Here are 8 crystals of space group I-4 together with their density, band gap and lattice parameter a. These values are calculated, not measured: the method is OFR2, and the program is VASP 6.6.1. Unlike the other columns, the mean atomic mass was not calculated with the method above but worked out from the formula. Some of the crystals in this list exist only on paper. Calculations of this kind do not settle whether all of them can be made.

```
crystal     density (g/cm³)  mean atomic mass (u)  band gap (eV)  a (Å)
Lu4GeSnTe2            6.525                 143.3           0.36  6.550
Na2AlGaS4             2.543                  33.9           3.33  6.291
AlGaAg2S4             4.363                  55.1           1.61  5.688
AlGaAu2S4             6.200                  77.4           0.50  5.608
BeCu2GeSe4            5.450                  65.6           0.43  5.474
Be2SiGeAs4            4.510                  52.3           0.73  5.358
Be2SiGeP4             2.969                  30.3           0.95  5.140
YScV2O8               4.580                  30.3           2.54  4.930
```

Comparing the columns, crystals with a higher mean atomic mass mostly have a larger lattice parameter a as well. A departure from this is found for BeCu2GeSe4 and Na2AlGaS4. Although the mean atomic mass of BeCu2GeSe4 is higher (65.6 u versus 33.9 u), its lattice parameter a is smaller (5.474 Å versus 6.291 Å). If we pick out the 3 crystals that contain beryllium, their mean lattice parameter a is 5.324 Å, compared with 5.813 Å for the remaining ones. Reading down the lattice parameter a column, Lu4GeSnTe2 has the largest value at 6.550 Å, and YScV2O8 has the smallest at 4.930 Å.